The table below lists the maximum zone-centre phonon frequency without LO shift and minimum direct gap of 10 crystals that contain magnesium, all calculated with PBE in VASP.

```
crystal,structure,"max. phonon at Γ, no LO shift (cm⁻¹)",minimum direct gap (eV)
SrMgH4,Cmc2_1,1377.53,3.3
MgTiO3,C2/c,850.91,3.9
MgTiO3,R3m,708.06,3.1
Mg3ZnO4,P-43m,516.98,2.6
MgO,zinc blende,484.43,3.5
Mg2CdN2,P-3m1,484.13,0.7
Mg2SeS,R3m,364.55,2.6
Mg3Te2Se,P6_3mc,305.11,1.9
Mg2ZnS3,Immm,285.47,1.6
Mg5Te3Se2,C2/m,221.06,0.9
```

Across the table, minimum direct gaps run from 0.7 eV for Mg2CdN2 to 3.9 eV for MgTiO3 (C2/c). Sorting the table by maximum zone-centre phonon frequency without LO shift reveals a broad trend: crystals with a higher maximum zone-centre phonon frequency without LO shift mostly have a larger minimum direct gap too. One pair that goes against it is MgTiO3 (R3m) and MgO. Although MgTiO3 (R3m) has the higher maximum zone-centre phonon frequency without LO shift, 708.06 cm⁻¹ compared with 484.43 cm⁻¹, its minimum direct gap of 3.1 eV is smaller than the 3.5 eV of MgO. Splitting the table helps: the 4 entries that contain oxygen average 3.3 eV in minimum direct gap, the remaining ones 1.8 eV. A close match in maximum zone-centre phonon frequency without LO shift does not guarantee one in minimum direct gap. MgO (484.43 cm⁻¹) and Mg2CdN2 (484.13 cm⁻¹) show this, with minimum direct gaps of 3.5 eV and 0.7 eV.